## Effective hole mass and mean nearest-neighbour distance of crystals that contain lithium

Below you find the effective hole mass and mean nearest-neighbour distance of 12 crystals that contain lithium. None of these values were measured. They were calculated with PBEsol in VASP 6.6.1.

```
crystal,hole mass (mₑ),mean nearest-neighbour distance (Å)
KLi3I4 (Pm-3m),0.72,3.1517
NaLiZn3Te4 (P-43m),0.25,2.6770
SrLi4Se2Br2 (P4/mmm),0.77,2.6109
Li18SbAs5 (P-62m),0.47,2.5436
Li6Sb2SeS5 (P1),1.02,2.4706
Li3SbS3 (R3c),1.41,2.4007
Li4Nb4S7O (Cm),0.69,2.3767
Li2BeSnS4 (I-4),0.64,2.2217
Li2SnO2 (P-3m1),0.92,2.0973
Li2WSnO6 (R3),2.39,1.9438
Li8CeO6 (R-3),2.06,1.9386
Li8SO3 (P-42m),1.57,1.8256
```

The mean nearest-neighbour distance is largest for KLi3I4. Its value is 3.1517 Å. The mean nearest-neighbour distance is smallest for Li8SO3. Its value is 1.8256 Å. There is a tendency in the table. Crystals with a larger effective hole mass generally show a smaller mean nearest-neighbour distance. It holds for most crystals, but not necessarily for all. Not every crystal follows this trend. Compare KLi3I4 with Li18SbAs5. KLi3I4 has the larger effective hole mass of the two, 0.72 mₑ against 0.47 mₑ. Yet its mean nearest-neighbour distance is larger, 3.1517 Å against 2.5436 Å.